Crystals that contain arsenic: density and mean nearest-neighbour distance

Below are density and mean nearest-neighbour distance of 10 crystals that contain arsenic. None of the values is measured. They were computed in UPET with PET-OMat-S. Whether each crystal can be made is not shown here. Some are purely hypothetical.

```json
[
  {"crystal": "Al2Ga2SbAsP2", "structure": "P-4", "density (g/cm³)": 4.0, "mean nearest-neighbour distance (Å)": 2.439},
  {"crystal": "Al3GaAsP3", "structure": "Pmm2", "density (g/cm³)": 3.1, "mean nearest-neighbour distance (Å)": 2.400},
  {"crystal": "CrFeOs2Sb6As2", "structure": "Cm", "density (g/cm³)": 9.3, "mean nearest-neighbour distance (Å)": 2.544},
  {"crystal": "Cu3As2", "structure": "Pn-3m", "density (g/cm³)": 6.4, "mean nearest-neighbour distance (Å)": 2.429},
  {"crystal": "In3AsP2", "structure": "Pmm2", "density (g/cm³)": 4.8, "mean nearest-neighbour distance (Å)": 2.599},
  {"crystal": "Ga5As2P3", "structure": "R3m", "density (g/cm³)": 4.5, "mean nearest-neighbour distance (Å)": 2.407},
  {"crystal": "Hf3Ru3BiAs2", "structure": "P3", "density (g/cm³)": 12.4, "mean nearest-neighbour distance (Å)": 2.634},
  {"crystal": "Al3AsP2", "structure": "C222", "density (g/cm³)": 2.8, "mean nearest-neighbour distance (Å)": 2.404},
  {"crystal": "Al2In3AsP4", "structure": "R3m", "density (g/cm³)": 4.0, "mean nearest-neighbour distance (Å)": 2.468},
  {"crystal": "In6Sb5As", "structure": "P3m1", "density (g/cm³)": 5.4, "mean nearest-neighbour distance (Å)": 2.822}
]
```

The density and the mean nearest-neighbour distance tend to rise together. Crystals with a higher density mostly have a larger mean nearest-neighbour distance. CrFeOs2Sb6As2 goes against this trend. Its density is higher than that of In6Sb5As, 9.3 g/cm³ against 5.4 g/cm³. Yet its mean nearest-neighbour distance is smaller, 2.544 Å against 2.822 Å. At the top of the density range is Hf3Ru3BiAs2, with 12.4 g/cm³. At the bottom is Al3AsP2, with 2.8 g/cm³.